Calculated quantities: formation energy and lattice parameter a. Set: 11 crystals of the NiAs type. Method: PBE. Program: SIESTA 5.4.2.

\begin{tabular}{lrr}
\hline
crystal & formation energy (eV/atom) & a (Å) \\
\hline
TiS & -1.52 & 3.2687 \\
MgSe & -1.29 & 3.9074 \\
ZnS & -0.68 & 3.6303 \\
ZrSi & -0.51 & 3.7419 \\
HfSi & -0.45 & 3.7388 \\
GaSe & -0.39 & 3.8869 \\
LiAu & -0.32 & 3.9314 \\
GaAs & 0.00 & 3.8041 \\
AlSb & 0.02 & 4.1789 \\
CuBi & 0.18 & 4.4728 \\
SiSn & 0.40 & 3.9068 \\
\hline
\end{tabular}

Crystals with a larger lattice parameter a mostly have a higher formation energy as well. MgSe and HfSi deviate from this tendency. MgSe has the larger lattice parameter a of the two (3.9074 Å against 3.7388 Å), yet its formation energy is lower than that of HfSi (−1.29 eV/atom against −0.45 eV/atom).

Another exception occurs for LiAu relative to SiSn. Lattice parameter a: 3.9314 Å for LiAu, 3.9068 Å for SiSn, so the lattice parameter a of LiAu is larger. Formation energy: −0.32 eV/atom for LiAu, 0.40 eV/atom for SiSn, so the formation energy of LiAu is lower. Formation energy ranges from −1.52 eV/atom for TiS to 0.40 eV/atom for SiSn.